## Computed estimated Vickers hardness and Grüneisen parameter for crystals of space group Cm

For 14 crystals of space group Cm, the estimated Vickers hardness and Grüneisen parameter were calculated with PBEsol in VASP. The results are given in the following table.

| crystal | estimated Vickers hardness (GPa) | Grüneisen parameter at 300 K |
|---|---|---|
| Al2GaSb2P | 5 | 0.49 |
| Al2GaPN2 | 12 | 0.71 |
| AlIn3N4 | 10 | 0.73 |
| InAlN2 | 12 | 0.73 |
| GaAl3N4 | 18 | 0.75 |
| GaIn3N4 | 9 | 0.76 |
| GaAlN2 | 17 | 0.77 |
| GaInN2 | 11 | 0.79 |
| Ga3InN4 | 13 | 0.81 |
| B6Sb5As | 14 | 0.83 |
| AlB3N4 | 33 | 0.91 |
| B4PN3 | 39 | 0.93 |
| B2PN | 30 | 0.93 |
| AlBN2 | 25 | 1.01 |

- In general, crystals with a higher estimated Vickers hardness also have a larger Grüneisen parameter, although the relation is not strict.
- This does not hold for Al2GaPN2 and GaIn3N4. The estimated Vickers hardness is 12 GPa for Al2GaPN2 and 9 GPa for GaIn3N4, whereas the Grüneisen parameter is 0.71 for Al2GaPN2 and 0.76 for GaIn3N4, so that the Grüneisen parameter of Al2GaPN2 is smaller.
- Of the crystals in the table, AlBN2 has the largest Grüneisen parameter, at 1.01, and Al2GaSb2P has the smallest, at 0.49.
- The 5 crystals that contain boron have a mean Grüneisen parameter of 0.92, compared with 0.73 for the remaining crystals.